Density of states near the Fermi level, formation energy and volume per atom for a set of crystals of space group R-3m

The density of states near the Fermi level, formation energy and volume per atom of 11 crystals of space group R-3m were calculated with PBEsol in VASP 6.6.1, and the results are collected in the following table.

| crystal | DOS within 0.2 eV of the Fermi level (states/eV per atom) | formation energy (eV/atom) | volume per atom (Å³) |
|---|---|---|---|
| Hf5NO4 | 0.398 | -2.216 | 11.46 |
| TiNbC2 | 0.316 | -0.812 | 10.47 |
| TaNbSi2 | 0.635 | -0.168 | 16.59 |
| FeNiAs4 | 0.579 | -0.128 | 15.61 |
| Zr5C2N3 | 0.238 | -1.574 | 12.21 |
| RuWN2 | 0.592 | 0.286 | 9.75 |
| MgSn2Sb2 | 0.281 | -0.125 | 27.70 |
| ZnCdO2 | 0.017 | -1.194 | 11.34 |
| Ru3W | 1.446 | 0.417 | 14.19 |
| ScHgF4 | 0.157 | -2.828 | 13.94 |
| Ta3WC4 | 0.339 | -0.454 | 10.78 |

Density of states near the Fermi level and formation energy are positively correlated in this set: crystals whose density of states near the Fermi level is higher mostly have a higher formation energy. The trend does not hold for Hf5NO4 and MgSn2Sb2. Although the density of states near the Fermi level of Hf5NO4, 0.398 states/eV per atom, is higher than that of MgSn2Sb2, 0.281 states/eV per atom, the formation energy of Hf5NO4 (-2.216 eV/atom) is lower than that of MgSn2Sb2 (-0.125 eV/atom). The 3 crystals that contain tungsten have a mean density of states near the Fermi level of 0.792 states/eV per atom, compared with 0.328 states/eV per atom for the others.